Calculated defect formation energy and outward shift of the neighbours of point defects in crystals that contain boron

Values of defect formation energy and outward shift of the neighbours were computed with PET-OMat-S in UPET for 12 point defects in crystals that contain boron. They are listed below.

| crystal | crystal structure | defect | defect formation energy (eV) | mean outward shift of neighbours (Å) |
|---|---|---|---|---|
| NbFeB | P-62m | B vacancy (6-fold site), cell of 26 atoms | 2.25 | 0.09 |
| MnCrB2 | Amm2 | Cr vacancy, cell of 23 atoms | 2.59 | -0.04 |
| MgTiB2O6 | R-3 | Mg-on-Ti antisite, cell of 40 atoms | 5.35 | 0.10 |
| Mo2BC | R-3m | B vacancy, cell of 27 atoms | -0.26 | 0.10 |
| InBP2 | P3m1 | In-on-B antisite, cell of 36 atoms | -0.74 | 0.41 |
| GaBAsP | P3m1 | P-on-B antisite, cell of 36 atoms | 0.75 | 0.28 |
| YB6 | Pm-3m | B vacancy, cell of 27 atoms | 2.68 | -0.07 |
| BC2N | Pmm2 | C-on-B antisite, cell of 32 atoms | 1.81 | -0.05 |
| BP | Imm2 | B vacancy, −1.2% biaxial strain in the (110) plane, cell of 31 atoms | 2.90 | -0.05 |
| GaBO3 | R-3c | Ga-on-B antisite, cell of 40 atoms | 3.25 | 0.27 |
| Nb2CrB2 | P4/mbm | Nb vacancy, cell of 29 atoms | 5.49 | -0.03 |
| B2SbAs | R3m | As vacancy, cell of 27 atoms | 5.43 | 0.20 |

The highest defect formation energy in the table is that of the Nb vacancy in Nb2CrB2, 5.49 eV, and the lowest is that of the In-on-B antisite in InBP2, -0.74 eV. Comparing the defect formation energy with the outward shift of the neighbours for these crystals gives no clear relation. The Nb vacancy in Nb2CrB2 and the As vacancy in B2SbAs have nearly the same defect formation energy (5.49 eV and 5.43 eV) but clearly different outward shifts of the neighbours (-0.03 Å and 0.20 Å). Here the defects carry no charge, and the energies are calculated for atoms exchanged with the pure elements.